This table holds calculated Young's modulus, formation energy and bulk modulus for 8 crystals of space group Pm-3m that contain sulfur. The method was r2SCAN, and the program VASP 6.6.1.

| crystal | Young's modulus (GPa) | formation energy (eV/atom) | bulk modulus (GPa) |
|---|---|---|---|
| Pb4Te3S | 68.3 | -0.50 | 46.5 |
| Sc3MnS4 | 143.2 | -1.85 | 100.9 |
| CdSn3S4 | 81.6 | -0.45 | 63.8 |
| Sn3PbS4 | 81.6 | -0.45 | 59.3 |
| Pt4Se3S | 107.8 | -0.05 | 149.6 |
| SrPb3S4 | 79.6 | -1.14 | 56.8 |
| Pb4TeS3 | 75.9 | -0.57 | 54.2 |
| ScMn3S4 | 128.1 | -1.33 | 90.3 |

Among these crystals the Young's modulus is highest for Sc3MnS4 (143.2 GPa) and lowest for Pb4Te3S (68.3 GPa). The data show that a higher bulk modulus is usually found alongside a higher Young's modulus. An exception is found in Sc3MnS4 and Pt4Se3S: the Young's modulus of Sc3MnS4 is higher (143.2 GPa against 107.8 GPa), but its bulk modulus of 100.9 GPa is lower than the 149.6 GPa of Pt4Se3S.